The table below lists the electron affinity, ionisation energy and minimum direct gap of 8 films with (10-10) faces, all calculated with PBE in Quantum ESPRESSO 7.5.

\begin{tabular}{lrrrrr}
\hline
crystal & crystal structure & film & electron affinity (eV) & ionisation energy (eV) & minimum direct gap (eV) \\
\hline
Sc2InN3(10-10) & P-3m1 & 11.2 Å & 3.42 & 3.72 & 0.385 \\
MgZrN2(10-10) & R-3m & 3.7 Å & 3.29 & 3.77 & 0.683 \\
SiGe(10-10) & wurtzite & 10.3 Å, H-capped & 3.58 & 4.44 & 0.861 \\
HgTe(10-10) & P3\_121 & 13.7 Å & 4.11 & 4.80 & 0.684 \\
InN(10-10) & wurtzite & 9.3 Å & 4.79 & 5.14 & 0.344 \\
V2Tl4O7(10-10) & P-3m1 & 10.5 Å & 3.00 & 5.78 & 2.776 \\
Li4Cl3F(10-10) & – & 14 Å, F at the surface & 1.31 & 7.06 & 5.748 \\
LiCl(10-10) & – & 14 Å, Cl at the surface & 1.71 & 7.49 & 5.807 \\
\hline
\end{tabular}

There is a general tendency for a larger electron affinity to come with a smaller minimum direct gap, with some exceptions. Compare SiGe(10-10) with MgZrN2(10-10): the electron affinity is larger for SiGe(10-10) (3.58 eV against 3.29 eV), while the minimum direct gap is larger (0.861 eV against 0.683 eV). At the top of the range, the minimum direct gap of LiCl(10-10) is largest, at 5.807 eV. At the bottom sits InN(10-10), with 0.344 eV. Of all the crystals, 3 contain nitrogen. Their mean minimum direct gap is 0.471 eV, against 3.175 eV for the remaining ones.